Table of formation energy, density and volume per atom for crystals that contain aluminium

Calculated values of formation energy, density and volume per atom for 10 crystals that contain aluminium follow. Method: PBE, program: VASP.

```
crystal         structure  formation energy (eV/atom)  density (g/cm³)  volume per atom (Å³)
AlNi2Ge            P4/mmm                       -0.37             7.26                12.405
Al2NiCu4              R3m                       -0.09             6.83                12.741
AlNiCu       half-Heusler                       -0.08             5.71                14.470
AlInBN3              P3m1                       -0.32             5.00                10.780
SrTiAl2O6           P-3m1                       -2.76             4.08                11.620
Al3Ga4As4P3           R3m                       -0.44             3.98                22.433
Al12CuRu             Amm2                       -0.14             3.62                15.996
Al8Sb3As3P2          P3m1                       -0.34             3.57                25.203
Al8Ge3C3               Cm                        0.11             3.40                16.379
Al2AsP             P2_1/m                       -0.28             2.90                22.888
```

The density is highest for AlNi2Ge at 7.26 g/cm³ and lowest for Al2AsP at 2.90 g/cm³. A larger volume per atom tends to go with a lower density in this set. The trend breaks for AlNi2Ge and AlInBN3. Although the volume per atom of AlNi2Ge is larger, at 12.405 Å³ against 10.780 Å³, its density of 7.26 g/cm³ is higher than the 5.00 g/cm³ of AlInBN3. AlNi2Ge has the larger volume per atom but is still the denser of the two. The reason is its mean atomic mass: 54 u against 32 u for AlInBN3. Density is mean atomic mass over volume per atom, so the heavier atoms outweigh the extra room.